For 15 crystals that contain tin, the formation energy, density, volume per atom and density of states near the Fermi level were calculated at the r2SCAN+rVV10 level using the unnamed plane-wave code. The results are collected in the following table.

| crystal | formation energy (eV/atom) | density (g/cm³) | volume per atom (Å³) | DOS within 0.2 eV of the Fermi level (states/eV per atom) |
|---|---|---|---|---|
| GeSn5C4 (R3m) | 0.715 | 6.581 | 18.021 | 0.14 |
| CoCuAgSn (Pmmm) | 0.251 | 9.954 | 14.558 | 0.62 |
| CuAuSn6Bi2 (C2) | 0.073 | 9.087 | 25.415 | 0.44 |
| CuSnSb (Pmn2_1) | 0.067 | 7.515 | 22.391 | 0.38 |
| CoSn2 (I4/mcm) | 0.050 | 9.220 | 17.792 | 0.44 |
| NiAgSn (I4/mmm) | 0.048 | 9.191 | 17.180 | 0.62 |
| AuPdSn8 (C222) | -0.104 | 8.550 | 24.335 | 0.35 |
| InNiSn (I4/mmm) | -0.137 | 8.470 | 19.098 | 0.34 |
| NiPd2Sn (Heusler) | -0.321 | 10.911 | 14.848 | 0.55 |
| SnPbTeSe2 (R3m) | -0.377 | 6.957 | 29.190 | 0.27 |
| TiSnTe4 (P3m1) | -0.453 | 6.149 | 30.469 | 0.42 |
| PtSnSb (Pmn2_1) | -0.491 | 10.371 | 23.247 | 0.30 |
| WSnS4 (P3m1) | -0.542 | 5.773 | 20.651 | 0.22 |
| ZrSnTe4 (P-3m1) | -0.599 | 6.239 | 31.956 | 0.26 |
| CuSn3O4 (Pmm2) | -1.185 | 5.978 | 16.795 | 0.21 |

For the 3 entries that contain nickel, the density of states near the Fermi level averages 0.50 states/eV per atom. For all other entries it averages 0.34 states/eV per atom. A higher density mostly goes with a higher density of states near the Fermi level in this table. The trend does not hold for every pair. PtSnSb has the higher density (10.371 g/cm³ against 9.087 g/cm³), yet its density of states near the Fermi level is lower than that of CuAuSn6Bi2 (0.30 states/eV per atom against 0.44 states/eV per atom). A further exception is InNiSn. Its density is higher than that of TiSnTe4 (8.470 g/cm³ against 6.149 g/cm³), yet its density of states near the Fermi level is lower (0.34 states/eV per atom against 0.42 states/eV per atom). These results say nothing about whether each crystal can be made, and some of the crystals are known only from calculations.